Table of crystals of space group I4mm with computed Young's modulus, volume per atom and Poisson's ratio

Here we have 7 crystals of space group I4mm. Their Young's modulus, volume per atom and Poisson's ratio were computed with PBE+D3(BJ), using VASP 6.6.1.

| crystal | Young's modulus (GPa) | volume per atom (Å³) | Poisson's ratio |
|---|---|---|---|
| CdSnO2 | 50 | 18.4 | 0.397 |
| CuSnO2 | 62 | 15.7 | 0.382 |
| MgSnO2 | 59 | 17.0 | 0.354 |
| MgSnS2 | 53 | 21.1 | 0.343 |
| Bi4BrCl3O4 | 74 | 19.3 | 0.259 |
| Bi4Br3ClO4 | 66 | 20.4 | 0.239 |
| Bi3SbBr4O4 | 64 | 20.7 | 0.237 |

If you compare crystals two at a time, the one with the higher Poisson's ratio mostly has the smaller volume per atom. The tendency does not hold for MgSnS2 and Bi4Br3ClO4. The Poisson's ratio is 0.343 for MgSnS2 and 0.239 for Bi4Br3ClO4, while the volume per atom is 21.1 Å³ and 20.4 Å³ respectively, so the volume per atom of MgSnS2 is larger.